Maximum atomic spin moment and gap between filled and empty levels of point defects in crystals that contain barium

Calculated values only: maximum atomic spin moment and gap between filled and empty levels of 9 point defects in crystals that contain barium, obtained with VASP 6.6.1 at the PBEsol level.

| crystal | crystal structure | defect | max. spin moment of an atom (μB) | gap between filled and empty levels (eV) |
|---|---|---|---|---|
| Ba3TiFe2O9 | P-3m1 | Zn-doped, cell of 30 atoms | 2.2 | 0.000 |
| Ba2CuO2F | R-3m | Mg-doped, cell of 42 atoms | 0.0 | 0.236 |
| BaSi6N8 | Imm2 | 12.5% C | 0.3 | 0.229 |
| BaTiO3 | Pmm2 | 5.56% C, +1.5% biaxial strain in the (100) plane | 0.7 | 0.870 |
| Ba2ZrTiO6 | Fm-3m | V-doped, cell of 40 atoms | 0.8 | 0.000 |
| Ba2HfO4 | I4/mmm | V-doped, cell of 35 atoms | 0.9 | 0.357 |
| BaCl2 | fluorite | Y-doped, cell of 24 atoms | 0.6 | 0.000 |
| Ba4Zr2HfTiO12 | I4mm | 8.33% N | 0.5 | 0.147 |
| BaNiO3 | P6_3mc | Au-doped, cell of 30 atoms | 0.3 | 0.000 |

Within this set, the maximum atomic spin moment cannot be read off from the gap between filled and empty levels.